Calculations with HSE06, carried out in the unnamed code, provide the shear modulus, elastic constant C11, net spin moment per atom and bulk modulus of the 8 crystals of three elements listed in the table below.

| crystal | structure | shear modulus (GPa) | C11 (GPa) | net moment per atom (μB) | bulk modulus (GPa) |
|---|---|---|---|---|---|
| CoPtCl6 | R-3 | 22 | 57.2 | 0.375 | 36.80 |
| CoPtH6 | R-3 | 31 | 87.2 | 0.125 | 48.74 |
| SrMnF6 | Fm-3m | 20 | 132.8 | 0.375 | 52.02 |
| CaMnF6 | Fm-3m | 25 | 155.2 | 0.375 | 61.35 |
| MgMnF6 | Fm-3m | 43 | 196.3 | 0.375 | 84.08 |
| MnZnF6 | Fm-3m | 36 | 188.2 | 0.375 | 92.18 |
| TiAlAg2 | P4/mmm | 42 | 167.9 | 0.327 | 104.60 |
| FeCo2Ge | Heusler | 106 | 292.4 | 1.500 | 196.98 |

As a general tendency, rather than a rule, the crystals with a higher elastic constant C11 are also those with a higher shear modulus. The tendency does not hold for SrMnF6 and CoPtCl6. The elastic constant C11 is 132.8 GPa for SrMnF6 and 57.2 GPa for CoPtCl6, but the shear modulus of SrMnF6, 20 GPa, is lower than the 22 GPa of CoPtCl6.